# Computed mean nearest-neighbour distance and density of crystals that contain titanium

In CP2K, we ran LDA calculations on 11 crystals that contain titanium. The table holds the resulting mean nearest-neighbour distance and density. You do not need a calculation for the mean atomic mass: it is determined by the formula alone.

```
crystal	mean atomic mass (u)	mean nearest-neighbour distance (Å)	density (g/cm³)
Ti3NiSi4 (Pmc2_1)	39.3	2.396	4.818
ZrTiN2O (I4mm)	36.6	1.911	3.959
Ti3Cu (Cu3Au type)	51.8	2.741	5.903
TiNi (P4/nmm)	53.3	2.443	6.977
Ti3NiSi4 (Pm)	39.3	2.397	4.859
TiMoTe2S2 (P-6m2)	77.2	2.578	6.197
TiSi2SnS8 (P-42m)	39.9	2.210	3.148
TiSi (Cmmm)	38.0	2.598	4.576
Ti4V3N7 (C2/m)	31.6	2.029	6.003
Sc2TiSiO7 (Cm)	25.3	1.761	3.550
TiSi3O8 (P3m1)	21.7	1.616	1.965
```

Of all crystals in the table, TiNi has the highest density (6.977 g/cm³), and TiSi3O8 has the lowest density (1.965 g/cm³). On the whole, the density rises with the mean atomic mass: where the mean atomic mass is higher, the density is mostly higher too. One exception is TiSi2SnS8, whose mean atomic mass of 39.9 u is higher than the 31.6 u of Ti4V3N7, whilst its density, 3.148 g/cm³, is lower than 6.003 g/cm³. Although the atoms of TiSi2SnS8 are heavier than those of Ti4V3N7, they occupy more space (21.1 Å³ per atom against 8.7 Å³). Since density is mean atomic mass over volume per atom, this explains why TiSi2SnS8 has the lower density.